**Crystals of four elements and their volume per atom and maximum zone-centre phonon frequency without LO shift**

The table lists the volume per atom and maximum zone-centre phonon frequency without LO shift of 12 crystals of four elements, as calculated with PBEsol in the unnamed plane-wave code.

| crystal | volume per atom (Å³) | max. phonon at Γ, no LO shift (cm⁻¹) |
|---|---|---|
| Sc4Zn2CuIr (R-3m) | 17.1 | 249 |
| Sc3Al3Ga2Ru (P-62m) | 17.3 | 381 |
| SiGePb2O8 (Cmm2) | 11.2 | 755 |
| Ti2VMoN2 (Imm2) | 11.7 | 682 |
| Zr3Mo3C2N4 (P-3m1) | 11.4 | 612 |
| MgZnH3F (Amm2) | 9.8 | 1499 |
| AlGaCO (R3m) | 11.9 | 696 |
| GaInCdTe4 (I-4) | 32.6 | 210 |
| Zn2Ni2AsP (P4mm) | 13.1 | 277 |
| Y4Zn2CuIr (R-3m) | 20.7 | 174 |
| Ba2ZrTaO6 (Fm-3m) | 14.0 | 765 |
| CuAu2PS4 (I-4) | 19.0 | 432 |

With 1499 cm⁻¹, the maximum zone-centre phonon frequency without LO shift of MgZnH3F is the highest in the table. That of Y4Zn2CuIr, 174 cm⁻¹, is the lowest. A larger volume per atom is in general accompanied by a lower maximum zone-centre phonon frequency without LO shift. One departure is seen for Ba2ZrTaO6, whose volume per atom of 14.0 Å³ is larger than the 11.4 Å³ of Zr3Mo3C2N4, while its maximum zone-centre phonon frequency without LO shift of 765 cm⁻¹ is higher than the 612 cm⁻¹ of Zr3Mo3C2N4. For the 3 crystals that contain copper, the mean maximum zone-centre phonon frequency without LO shift amounts to 285 cm⁻¹. For all others it is 653 cm⁻¹.